Calculated band gaps of crystals of space group I4/mmm

We calculated the band gaps for 8 crystals of space group I4/mmm using LAK in VASP 6.6.1, and the results are gathered in the table. Structures were relaxed with PBE first, and the properties were then calculated on those fixed structures with a different method. Unlike the other columns, the mean atomic mass comes from the formula alone and needs no calculation.

| crystal | mean atomic mass (u) | band gap (eV) |
|---|---|---|
| TaBe12 | 22.2 | 0.00 |
| Ba2PbO4 | 78.0 | 1.69 |
| Be12Fe | 12.6 | 0.00 |
| Al2Si | 27.3 | 0.00 |
| Al2InN3 | 35.1 | 3.02 |
| Sr3Hf2O7 | 61.0 | 4.43 |
| Sr3Ti2O7 | 39.2 | 2.45 |
| Sr3Zr2O7 | 46.4 | 3.87 |

As a rough rule in this set, the larger the band gap, the higher the mean atomic mass, with some pairs breaking the pattern. Al2InN3 runs against this trend. Its band gap is larger than that of Ba2PbO4 (3.02 eV against 1.69 eV), yet its mean atomic mass is lower (35.1 u against 78.0 u). In Sr3Ti2O7 2.45 eV, Sr3Zr2O7 3.87 eV, Sr3Hf2O7 4.43 eV, a single element moves down its group from one entry to the next, and each step brings a rise in the band gap. Averaged over the 3 crystals that contain strontium, the band gap is 3.58 eV, compared with 0.94 eV for the rest.